For 9 crystals that contain samarium, the table gives the band gap on the k-point mesh and net spin moment per atom outside the frozen 4f shells. The values come from calculations with r2SCAN, carried out in VASP 6.6.1. The crystal structures had been relaxed beforehand with a different method, PBE+U. Zero stands for any gap under 0.1 eV.

| crystal | gap on the k-point mesh (eV) | net moment per atom, without frozen 4f (μB) |
|---|---|---|
| Sm3FeO6 (Cmc2_1) | 2.5 | 0.5 |
| Sm2VFeO6 (P2_1/c) | 0.2 | 0.3 |
| Sm2CoPtO6 (P2_1/c) | 1.4 | 0.3 |
| LiSmCrO4 (C2) | 0.2 | 0.3 |
| SmNiO3 (Pnma) | 0.0 | 0.2 |
| SmV4Ni3O12 (C2/m) | 0.0 | 0.1 |
| Sm2CoO4 (Cmce) | 1.3 | 0.0 |
| La3SmFe4O12 (Pm) | 1.8 | 0.0 |
| SrSmCoO4 (Cmcm) | 0.3 | 0.0 |

In these data, the band gap on the k-point mesh and the net spin moment per atom outside the frozen 4f shells appear unrelated. A mean band gap on the k-point mesh of 1.5 eV holds for the 3 crystals that contain iron. The rest have a mean of 0.5 eV.